Below you will find 11 crystals of space group P4/mmm with their elastic constant C33, elastic constant C13 and transverse speed of sound, all of them computed with MACE-MPA-0 in MACE.

```
crystal    C33 (GPa)  C13 (GPa)  transverse speed of sound (km/s)
HfCrC2        497.93       78.1                              3.94
Zr2CO         487.67      141.3                              4.08
CrIr          473.27      158.1                              3.41
LuMgNO        403.97      111.2                              4.18
TiAlPt2       338.95      167.8                              2.43
Ba2ZrHfO6     292.94       84.5                              3.60
TiRuPb2O6     267.06      134.4                              2.78
Ba2TaIrO6     266.73      109.9                              2.87
Ti5Cu3        169.84      125.9                              2.79
EuSnSO2       102.35       39.1                              2.84
HgCdSe2        82.00       37.1                              1.61
```

Crystals with a higher transverse speed of sound mostly have a higher elastic constant C33 as well. Compare Ba2TaIrO6 and TiAlPt2: the transverse speed of sound is higher for Ba2TaIrO6 (2.87 km/s, against 2.43 km/s), but the elastic constant C33 is lower (266.73 GPa, against 338.95 GPa).